### Gap between filled and empty levels, change in volume per atom, distance to the site's neighbours and maximum atomic spin moment for a set of point defects in crystals that contain sulfur

We calculated the gap between filled and empty levels, change in volume per atom, distance to the site's neighbours and maximum atomic spin moment for 6 point defects in crystals that contain sulfur and collected the results in the table below. The method was PBEsol, and the program was VASP.

```
crystal	crystal structure	defect	gap between filled and empty levels (eV)	change in volume (%)	mean distance to neighbours (Å)	max. spin moment of an atom (μB)
RbYSO	Pmm2	P-doped, cell of 32 atoms	0.55	0.500	2.70	0.296
NaS	P6_3/mmc	Sb-doped, +1% biaxial strain in the (0001) plane, cell of 32 atoms	0.00	1.577	2.51	0.229
Zn2SeS	R3m	Ga-doped, cell of 28 atoms	0.00	1.694	2.51	0.243
ZnS	zinc blende	In-doped, cell of 32 atoms	0.00	2.854	2.60	0.226
Cs2S3	Cmc2_1	16.7% As	0.42	5.017	2.19	0.258
Li2FeP2S6	P312	16.7% Te	0.03	8.358	2.42	3.227
```

As a rule, a larger maximum atomic spin moment went along with a larger gap between filled and empty levels in this table. The rule was a tendency, and it had exceptions. The trend breaks for Li2FeP2S6 with 16.7% Te and P-doped RbYSO. Although the maximum atomic spin moment of Li2FeP2S6 with 16.7% Te is larger (3.227 μB, compared with 0.296 μB for P-doped RbYSO), the gap between filled and empty levels of Li2FeP2S6 with 16.7% Te is smaller (0.03 eV, compared with 0.55 eV).